**Calculated formation energy, Young's modulus and volume per atom of crystals that contain silicon**

Using SevenNet with SevenNet-l3i5, we computed the formation energy, Young's modulus and volume per atom of 19 crystals that contain silicon, and the table reports the results. The mean atomic mass in the table is not a result of the calculations but follows directly from the formula.

| crystal | structure | formation energy (eV/atom) | mean atomic mass (u) | Young's modulus (GPa) | volume per atom (Å³) |
|---|---|---|---|---|---|
| TiSiO4 | Pmma | −2.89 | 23.3 | 75 | 20.86 |
| TiSiO4 | Pnc2 | −2.75 | 23.3 | 260 | 9.09 |
| Mg2SiGeO6 | R3 | −2.40 | 24.5 | 255 | 9.55 |
| ZrSi2SnO8 | Immm | −2.38 | 32.8 | 300 | 10.42 |
| Si6GeSnO16 | Fmmm | −2.26 | 25.7 | 393 | 8.79 |
| ZrHfSi2Ge4O16 | C2/m | −2.23 | 36.3 | 316 | 10.04 |
| SiAs2O5 | Cmc2_1 | −1.70 | 32.2 | 94 | 14.18 |
| Si3N4 | Fd-3m | −0.99 | 20.0 | 583 | 8.44 |
| Hf3CoNiSi3 | Cmc2_1 | −0.88 | 92.2 | 182 | 15.25 |
| TiCo2NiSi2 | Pmn2_1 | −0.68 | 46.8 | 158 | 11.99 |
| Sr3Si2Sb4 | C2/c | −0.59 | 89.6 | 36 | 32.72 |
| CoSi2 | fluorite | −0.49 | 38.4 | 93 | 12.88 |
| NiRuSiGe | Pm | −0.45 | 65.1 | 162 | 13.71 |
| TiTa2Si4Ge2 | C222 | −0.43 | 74.2 | 189 | 15.19 |
| NbVWSi6 | P2 | −0.42 | 55.1 | 169 | 13.78 |
| Cu3Pd3Si2 | Pmmm | −0.30 | 70.8 | 83 | 13.25 |
| NiPd3Si8 | Cmmm | −0.27 | 50.2 | 21 | 15.52 |
| AlCu6Si | Pmm2 | −0.14 | 54.5 | 91 | 12.22 |
| SiGe | Cm | 0.01 | 50.4 | 101 | 21.96 |

The highest Young's modulus in the table belongs to Si3N4 (583 GPa), and the lowest to NiPd3Si8 (21 GPa). A higher Young's modulus is mostly accompanied by a smaller volume per atom in this set, though not in every case. Compared with AlCu6Si, Hf3CoNiSi3 has a higher Young's modulus (182 GPa versus 91 GPa) but a volume per atom that is larger (15.25 Å³ versus 12.22 Å³), contrary to the general tendency.